**Calculated minimum direct gap, ionisation energy and electron affinity of films that contain selenium**

The table lists the minimum direct gap, ionisation energy and electron affinity of 17 films that contain selenium, all calculated with r2SCAN in VASP. Before these calculations, all structures were relaxed with PBE.

| crystal | crystal structure | film | minimum direct gap (eV) | ionisation energy (eV) | electron affinity (eV) |
|---|---|---|---|---|---|
| Sr3Cd3Ge3Te8Se4(100) | – | 13 Å, Se at the surface | 0.970 | 5.641 | 4.67 |
| CdSe(10-10) | wurtzite | 15.2 Å | 1.385 | 5.991 | 4.61 |
| Hg2TeSe(11-20) | P3m1 | 9.1 Å | 0.952 | 5.519 | 4.57 |
| Pd2TeSe3(100) | P2_1 | 12.1 Å | 0.753 | 4.979 | 4.36 |
| Cd3SeS2(11-20) | P3m1 | 8.5 Å | 1.947 | 6.176 | 4.23 |
| Al2SeS(100) | Pmn2_1 | 11.2 Å | 1.482 | 5.488 | 4.01 |
| ZnSe(110) | zinc blende | 12.2 Å | 2.141 | 6.012 | 3.87 |
| Cd3Se2S(100) | Imm2 | 4.3 Å | 2.327 | 6.107 | 3.78 |
| Pb2TeSe(11-20) | R-3m | 9.0 Å | 1.324 | 4.989 | 3.67 |
| Sn4PbSe5(100) | I4/mmm | 4.3 Å | 1.639 | 4.990 | 3.52 |
| ZnCdSeS(11-20) | P3m1 | 4.1 Å | 2.922 | 6.373 | 3.45 |
| SnPbSe2(100) | P4/nmm | 4.3 Å | 1.671 | 4.923 | 3.39 |
| SnPbSeS(11-20) | R3m | 4.3 Å | 1.752 | 4.902 | 3.27 |
| Pb3Se2S(11-20) | P-3m1 | 4.3 Å | 2.094 | 5.030 | 3.10 |
| Be3Se2S(11-20) | – | 11 Å, S at the surface | 3.605 | 6.299 | 2.69 |
| Ca2Zn2SeS3(11-20) | P3m1 | 8.3 Å | 2.853 | 5.396 | 2.55 |
| BaSe(110) | rock salt | 4.7 Å | 3.006 | 4.449 | 1.45 |

The minimum direct gap ranges from 0.753 eV for Pd2TeSe3(100) to 3.605 eV for Be3Se2S(11-20). Where the minimum direct gap is larger, the electron affinity is usually smaller. The tendency does not hold for Cd3SeS2(11-20) and Pb2TeSe(11-20). Of the two, Cd3SeS2(11-20) has the larger minimum direct gap (1.947 eV against 1.324 eV), while its electron affinity is larger: 4.23 eV against 3.67 eV. Likewise, ZnSe(110) has a larger minimum direct gap than SnPbSe2(100) (2.141 eV and 1.671 eV, respectively), but the electron affinity of ZnSe(110) is larger, at 3.87 eV against 3.39 eV. On average, the minimum direct gap is 1.000 eV for the 4 crystals that contain tellurium and 2.217 eV for the rest.